VASP calculations at the N12 level supplied the formation energy and band gap of the 11 crystals that contain gallium collected here.

| crystal | structure | formation energy (eV/atom) | band gap (eV) |
|---|---|---|---|
| Ga6AsN5 | P31m | -0.299 | 1.244 |
| Ga2In2AsP3 | Pmm2 | -0.268 | 0.843 |
| GaAs | wurtzite | -0.328 | 0.494 |
| GaAs | zinc blende | -0.339 | 0.482 |
| AlGaAu2O4 | R-3m | -1.514 | 0.466 |
| AlGaInAs3 | P3m1 | -0.251 | 0.269 |
| Ga2In2Sb3As | Pmm2 | -0.100 | 0.000 |
| Ga4SbAs3 | Cm | -0.250 | 0.000 |
| GaAs | Pa-3 | -0.193 | 0.000 |
| Ga4CdSb4Se | R3m | -0.215 | 0.000 |
| Ga2In2Bi3As | Pmm2 | 0.051 | 0.000 |

Sorting the table by band gap reveals a broad trend: crystals with a larger band gap mostly have a lower formation energy. Ga6AsN5 and AlGaAu2O4 do not fit the pattern. The band gap of Ga6AsN5, 1.244 eV, is larger than that of AlGaAu2O4, 0.466 eV, but its formation energy is higher: -0.299 eV/atom versus -1.514 eV/atom. Ga2In2AsP3 and GaAs (zinc blende) likewise do not follow the rule. The band gap of Ga2In2AsP3 is 0.843 eV and thus larger than that of GaAs (zinc blende) at 0.482 eV, whereas the formation energy of Ga2In2AsP3, -0.268 eV/atom, is higher than that of GaAs (zinc blende), -0.339 eV/atom. Those that contain antimony, 3 in all, reach a mean band gap of 0.000 eV, while the remaining crystals average 0.475 eV.